## Fermi velocity, maximum atomic spin moment and degree of spin polarisation near the Fermi level across a set of crystals that contain iron

The table lists 10 crystals that contain iron together with their Fermi velocity, maximum atomic spin moment and degree of spin polarisation near the Fermi level, as calculated with PBEsol in GPAW. For the geometry, we relied on structures relaxed earlier with rev-vdW-DF2. The mean atomic mass is not a calculated result. It follows directly from the formula.

```json
[
  {"crystal": "FeCl2", "structure": "fluorite", "mean Fermi velocity (×10⁵ m/s)": 0.48, "max. spin moment of an atom (μB)": 3.417, "degree of spin polarisation (%)": 100.00, "mean atomic mass (u)": 42},
  {"crystal": "FeCl2", "structure": "R-3m", "mean Fermi velocity (×10⁵ m/s)": 1.60, "max. spin moment of an atom (μB)": 3.422, "degree of spin polarisation (%)": 100.00, "mean atomic mass (u)": 42},
  {"crystal": "Fe2AsCl", "structure": "P4mm", "mean Fermi velocity (×10⁵ m/s)": 3.16, "max. spin moment of an atom (μB)": 2.247, "degree of spin polarisation (%)": 26.57, "mean atomic mass (u)": 56},
  {"crystal": "FeTe", "structure": "P4/nmm", "mean Fermi velocity (×10⁵ m/s)": 2.79, "max. spin moment of an atom (μB)": 1.963, "degree of spin polarisation (%)": 10.41, "mean atomic mass (u)": 92},
  {"crystal": "FeNiAsCl", "structure": "Pmm2", "mean Fermi velocity (×10⁵ m/s)": 1.63, "max. spin moment of an atom (μB)": 2.445, "degree of spin polarisation (%)": 37.98, "mean atomic mass (u)": 56},
  {"crystal": "FeCl2", "structure": "CdI2 type", "mean Fermi velocity (×10⁵ m/s)": 1.58, "max. spin moment of an atom (μB)": 3.422, "degree of spin polarisation (%)": 100.00, "mean atomic mass (u)": 42},
  {"crystal": "FeCl2", "structure": "P-3m1", "mean Fermi velocity (×10⁵ m/s)": 1.56, "max. spin moment of an atom (μB)": 3.423, "degree of spin polarisation (%)": 100.00, "mean atomic mass (u)": 42},
  {"crystal": "FePdAsCl", "structure": "Pmm2", "mean Fermi velocity (×10⁵ m/s)": 1.98, "max. spin moment of an atom (μB)": 2.772, "degree of spin polarisation (%)": 39.36, "mean atomic mass (u)": 68},
  {"crystal": "MnFeSe2", "structure": "P-4m2", "mean Fermi velocity (×10⁵ m/s)": 2.62, "max. spin moment of an atom (μB)": 1.877, "degree of spin polarisation (%)": 7.89, "mean atomic mass (u)": 67},
  {"crystal": "FeI2", "structure": "P-3m1", "mean Fermi velocity (×10⁵ m/s)": 0.71, "max. spin moment of an atom (μB)": 3.278, "degree of spin polarisation (%)": 100.00, "mean atomic mass (u)": 103}
]
```

Of the crystals in the table, FeCl2 (P-3m1) has the largest maximum atomic spin moment, at 3.423 μB, and MnFeSe2 the smallest, at 1.877 μB. Where the maximum atomic spin moment is larger, the degree of spin polarisation near the Fermi level is usually higher too. Averaged over the 7 crystals that contain chlorine, the maximum atomic spin moment is 3.021 μB. The other crystals average 2.373 μB.